Listed below are the electron affinity, minimum direct gap and ionisation energy of 16 films that contain sulfur. The values were calculated with GPAW at the HSE06@PBE level. Structural relaxation was performed separately, using r2SCAN, before the properties were computed.

| crystal | crystal structure | film | electron affinity (eV) | minimum direct gap (eV) | ionisation energy (eV) |
|---|---|---|---|---|---|
| Li2S(11-20) | P6_3/mmc | 5.8 Å | 1.790 | 3.9 | 5.738 |
| CsGaS2(001) | C2/c | 5.5 Å | 1.678 | 3.9 | 5.575 |
| MgZnSeS(11-20) | P3m1 | 8.0 Å | 3.174 | 3.6 | 6.803 |
| Mg2SeS(110) | P4/mmm | 13.3 Å | 2.779 | 3.2 | 6.023 |
| ZnGa2S4(101) | I-42m | 14.0 Å | 3.990 | 3.1 | 7.075 |
| Na4SeS(101) | P4/mmm | 3.8 Å | 1.593 | 3.0 | 4.617 |
| K2S(111) | antifluorite | 8.5 Å | 1.039 | 3.0 | 3.940 |
| Li2GePbS4(100) | I-42m | 6.5 Å | 4.118 | 2.8 | 6.888 |
| Zn2TeS(11-20) | R3m | 6.1 Å | 3.409 | 2.8 | 6.098 |
| MgCd5SeS5(10-10) | P31m | 12.4 Å | 4.051 | 2.7 | 6.740 |
| Cs2S3(100) | Cmc2_1 | 11.4 Å | 2.298 | 2.5 | 4.800 |
| TaTlS3(010) | Pnma | 3.5 Å | 4.549 | 2.4 | 6.913 |
| ZnHgS2(11-20) | R3m | 7.9 Å | 4.232 | 2.3 | 6.574 |
| ZnCdSeS(010) | Pmc2_1 | 21.1 Å | 4.122 | 2.1 | 6.258 |
| InAgS2(010) | Pna2_1 | 12.3 Å | 4.517 | 2.1 | 6.587 |
| InTlS2(100) | I4/mcm | 15.5 Å | 4.717 | 1.6 | 6.328 |

A broad inverse correlation between electron affinity and minimum direct gap is observed, with a larger electron affinity mostly going together with a smaller minimum direct gap. This tendency is not followed by ZnGa2S4(101) and Cs2S3(100). Although the electron affinity of ZnGa2S4(101) is larger (3.990 eV against 2.298 eV), its minimum direct gap of 3.1 eV is larger than the 2.5 eV of Cs2S3(100).